The table below gives the minimum direct gap and mean nearest-neighbour distance of 16 films that contain oxygen, as calculated with PBE in GPAW.

| crystal | crystal structure | film | minimum direct gap (eV) | mean nearest-neighbour distance (Å) |
|---|---|---|---|---|
| Ba2SO(11-20) | P3m1 | 4.6 Å | 2.163 | 2.577 |
| MgCdO2(110) | P4/mmm | 6.9 Å | 1.896 | 2.187 |
| LaAuO2(11-20) | R-3m | 7.8 Å | 2.549 | 2.101 |
| In2O3(0001) | R-3c | 7.4 Å | 1.521 | 2.084 |
| HfO2(100) | P4_2/mnm | 4.9 Å | 4.319 | 1.979 |
| ZrO2(010) | P2_1/c | 5.2 Å | 2.141 | 1.974 |
| MgZnO2(11-20) | R3m | 9.8 Å | 1.960 | 1.945 |
| YNbO4(001) | P2/c | 10.6 Å | 3.580 | 1.944 |
| Ta2O5(010) | Cmmm | 6.6 Å | 2.927 | 1.941 |
| ZrGeO4(100) | I-4m2 | 3.9 Å | 3.260 | 1.884 |
| TiO2(110) | I4_1/amd | 6.7 Å | 2.207 | 1.859 |
| In2Ge2O7(110) | C2/m | 10.6 Å | 1.711 | 1.856 |
| Ge2N2O(110) | Imm2 | 5.9 Å | 1.804 | 1.790 |
| ZrSiO4(001) | I4_1/a | 10.6 Å | 4.074 | 1.750 |
| HfSiO4(110) | I4_1/amd | 9.4 Å | 4.404 | 1.736 |
| Si2SnO6(001) | C2/c | 5.1 Å | 1.975 | 1.697 |

No clear tendency is found when the mean nearest-neighbour distance is compared with the minimum direct gap in this set. The minimum direct gap is largest for HfSiO4(110) (4.404 eV) and smallest for In2O3(0001) (1.521 eV).